Sheets that contain tin: calculated effective hole mass, mean nearest-neighbour distance and effective electron mass

Below are 7 sheets that contain tin. For each one, VASP calculations at the PBEsol level give the effective hole mass, mean nearest-neighbour distance and effective electron mass shown.

| crystal | hole mass (mₑ) | mean nearest-neighbour distance (Å) | electron mass (mₑ) |
|---|---|---|---|
| SnO2 | 3.53 | 2.103 | 0.35 |
| ZrSnO4 | 1.81 | 2.099 | 0.36 |
| Zr2TiSnS8 | 0.34 | 2.486 | 0.39 |
| ZrSn2S6 | 0.33 | 2.568 | 0.62 |
| ZrSn2SeS5 | 0.40 | 2.572 | 0.60 |
| Ge2Sn2Se3S5 | 0.35 | 2.483 | 0.37 |
| PtSnS4 | 0.46 | 2.411 | 0.50 |

- The effective electron mass is largest for ZrSn2S6, at 0.62 mₑ, and smallest for SnO2, at 0.35 mₑ.
- In general, a larger mean nearest-neighbour distance goes with a larger effective electron mass in this table.
- Compare SnO2 and ZrSnO4: the mean nearest-neighbour distance is 2.103 Å for SnO2 and 2.099 Å for ZrSnO4, while the effective electron mass is 0.35 mₑ and 0.36 mₑ. So SnO2 has the larger mean nearest-neighbour distance but a smaller effective electron mass.